For this exercise I calculated the maximum atomic spin moment and formation energy of 10 crystals that contain manganese with PBE+U, running VASP, and collected the results in the table below. Unlike the other columns, the mean atomic mass needs no calculation beyond the formula.

```
crystal      structure  max. spin moment of an atom (μB)  formation energy (eV/atom)  mean atomic mass (u)
BaMnGe2O7         Cmcm                              2.75                      -2.173                  40.9
RbMn2Cr2O8        C2/m                              3.29                      -2.041                  32.9
V2Mn4O13          Fmmm                              3.29                      -1.787                  27.9
TiMn4Fe3O12       Im-3                              3.71                      -1.812                  31.4
ScMnGe2O7         Cmme                              3.84                      -2.497                  32.5
LiMn3O2F6       P2_1/c                              4.00                      -2.655                  26.5
Sr6Nb2MnO12       C2/m                              4.55                      -3.112                  45.6
V3Mn3Tl4O12       F222                              4.61                      -1.542                  60.3
Li4MnB2O6         Pnnm                              4.65                      -2.543                  15.4
Gd3LuMn2Ga6       C2/m                              6.94                      -0.454                  97.9
```

I find no clear connection between maximum atomic spin moment and mean atomic mass among these crystals. No crystal in the table has a maximum atomic spin moment above that of Gd3LuMn2Ga6 (6.94 μB) or below that of BaMnGe2O7 (2.75 μB). These results do not show that every crystal here can be made, and a few exist only on paper.